Calculated mean nearest-neighbour distance, formation energy and band gap of crystals of space group Cmc2_1 that contain oxygen

The following table contains the mean nearest-neighbour distance, formation energy and band gap of 14 crystals of space group Cmc2_1 that contain oxygen. None of the values are measured. They were obtained from calculations with PBE in VASP 6.6.1.

| crystal | mean nearest-neighbour distance (Å) | formation energy (eV/atom) | band gap (eV) |
|---|---|---|---|
| Zn3TeO2 | 2.14 | -0.98 | 0.353 |
| MgHg2O3 | 2.09 | -0.99 | 0.000 |
| CaFeSO | 2.08 | -1.64 | 0.000 |
| MgCd2O3 | 2.07 | -1.55 | 0.588 |
| Li4GeS3O | 2.06 | -1.23 | 1.854 |
| MgCu2O3 | 1.97 | -1.12 | 0.000 |
| Sc2ZrGeO7 | 1.96 | -2.80 | 1.838 |
| Sc2HfGeO7 | 1.95 | -2.83 | 1.779 |
| ScNbO4 | 1.94 | -3.00 | 2.949 |
| TiTaO4 | 1.94 | -2.72 | 0.000 |
| TaVO4 | 1.94 | -2.44 | 0.384 |
| Sc2TiGeO7 | 1.91 | -2.73 | 3.068 |
| NbAlO4 | 1.84 | -2.66 | 3.146 |
| SiAs2O5 | 1.74 | -1.70 | 3.071 |

- A larger band gap usually goes together with a smaller mean nearest-neighbour distance in this table.
- A case that does not fit is that of Li4GeS3O and TiTaO4. The band gap is 1.854 eV for Li4GeS3O and 0.000 eV for TiTaO4, and the mean nearest-neighbour distance is 2.06 Å and 1.94 Å, so the crystal with the larger band gap here has the larger mean nearest-neighbour distance.
- Another case that runs against the tendency involves Sc2ZrGeO7 and TaVO4. The band gap is larger for Sc2ZrGeO7, at 1.838 eV, than for TaVO4, at 0.384 eV, whereas the mean nearest-neighbour distance is larger for Sc2ZrGeO7 (1.96 Å) than for TaVO4 (1.94 Å).
- A clear trend appears in the series Sc2TiGeO7 3.068 eV, Sc2ZrGeO7 1.838 eV, Sc2HfGeO7 1.779 eV. Here a single element moves down its group, and the band gap becomes smaller each time.

Measured band gaps are usually larger than those calculated with PBE.